A table of elastic constant C11 and Young's modulus for crystals that contain silver

Each row of the table is one of 9 crystals that contain silver, and the columns give the elastic constant C11 and Young's modulus. These numbers were not measured but calculated, with MACE-MPA-0 in MACE.

| crystal | structure | C11 (GPa) | Young's modulus (GPa) |
|---|---|---|---|
| Ti3Ag | Cu3Au type | 115 | 50 |
| MgAg4Sn | F-43m | 77 | 50 |
| AlAgPbTe4 | I-4 | 24 | 18 |
| VAg3 | Cu3Au type | 86 | 60 |
| Zn8Ag7Au | Pm-3m | 95 | 54 |
| LiAgO | P4/mmm | 144 | 109 |
| Li3Ga2Ag3 | P-6m2 | 76 | 53 |
| CsRbAgAsCl6 | F-43m | 34 | 21 |
| InNiCuAg | P4/mmm | 162 | 79 |

In this table, a higher elastic constant C11 mostly comes with a higher Young's modulus. We should read this as a tendency, since not every pair of crystals follows it. Ti3Ag does not follow this pattern. Its elastic constant C11 of 115 GPa is higher than the 86 GPa of VAg3, yet its Young's modulus, 50 GPa, is lower than that of VAg3 (60 GPa). The crystal with the highest elastic constant C11 is InNiCuAg (162 GPa), and the one with the lowest elastic constant C11 is AlAgPbTe4 (24 GPa).